### Density and volume per atom for crystals of two elements

This table collects 8 crystals of two elements together with their density and volume per atom. The values come from calculations with PBE, run in the unnamed plane-wave code. The mean atomic mass is worked out from the formula, not from the calculations.

| crystal | structure | density (g/cm³) | mean atomic mass (u) | volume per atom (Å³) |
|---|---|---|---|---|
| In3Sb | Im-3m | 6.57 | 116.55 | 29.5 |
| As2Te | I4_1/amd | 6.24 | 92.48 | 24.6 |
| Ga2Tl | P6_3/mmc | 7.96 | 114.61 | 23.9 |
| Hf4Cl3 | I4/mmm | 8.14 | 117.19 | 23.9 |
| Cu2Sn | P-3m1 | 6.91 | 81.93 | 19.7 |
| Mo3Pb | Cu3Au type | 11.77 | 123.76 | 17.5 |
| TiW4 | P6_3/mmc | 15.71 | 156.65 | 16.6 |
| WC | zinc blende | 12.54 | 97.93 | 13.0 |

As a general tendency, the volume per atom is smaller where the density is higher. The trend is not followed by Hf4Cl3 and Cu2Sn. The density of Hf4Cl3 is higher (8.14 g/cm³, against 6.91 g/cm³ for Cu2Sn), while the volume per atom of Hf4Cl3, at 23.9 Å³, is larger than the 19.7 Å³ of Cu2Sn.

The atoms in Hf4Cl3 weigh 117.19 u on average, while those in Cu2Sn weigh 81.93 u. This difference in mass is why Hf4Cl3 is denser, even with its larger volume per atom. Of all the crystals in the table, In3Sb has the largest volume per atom, 29.5 Å³, and WC has the smallest, 13.0 Å³.